Calculated values of product of resistivity and mean free path, lattice parameter a, electron mean free path at 300 K and electron–phonon coupling constant for crystals of space group Pm-3m that contain nitrogen

This table gives the product of resistivity and mean free path, lattice parameter a, electron mean free path at 300 K and electron–phonon coupling constant of 8 crystals of space group Pm-3m that contain nitrogen. All values were calculated with PBEsol using the unnamed code.

\begin{tabular}{lrrrr}
\hline
crystal & resistivity × mean free path (×10⁻¹⁶ Ω m²) & a (Å) & electron mean free path at 300 K (nm) & electron–phonon coupling λ \\
\hline
InNi3N & 19.929 & 3.8189 & 8.7 & 0.323 \\
Sc3AlN & 19.042 & 4.3709 & 9.9 & 0.169 \\
La3InN & 19.017 & 5.0649 & 6.2 & 0.367 \\
Ca3GeN & 18.673 & 4.7553 & 3.5 & 0.422 \\
La3AlN & 17.800 & 5.0280 & 5.8 & 0.398 \\
Ti3CdN & 13.035 & 4.1350 & 2.9 & 0.424 \\
La3YN & 11.871 & 5.1373 & 3.0 & 0.718 \\
La3ScN & 10.843 & 5.0871 & 3.0 & 0.689 \\
\hline
\end{tabular}

As a rule, though with some exceptions, I find a smaller product of resistivity and mean free path for crystals whose lattice parameter a is larger. For La3InN and Ti3CdN, the trend is reversed: La3InN has the larger lattice parameter a of the two (5.0649 Å and 4.1350 Å), but the product of resistivity and mean free path of La3InN (19.017 ×10⁻¹⁶ Ω m²) is larger than that of Ti3CdN (13.035 ×10⁻¹⁶ Ω m²). The 4 crystals that contain lanthanum have a mean lattice parameter a of 5.0793 Å, compared with 4.2700 Å for the others.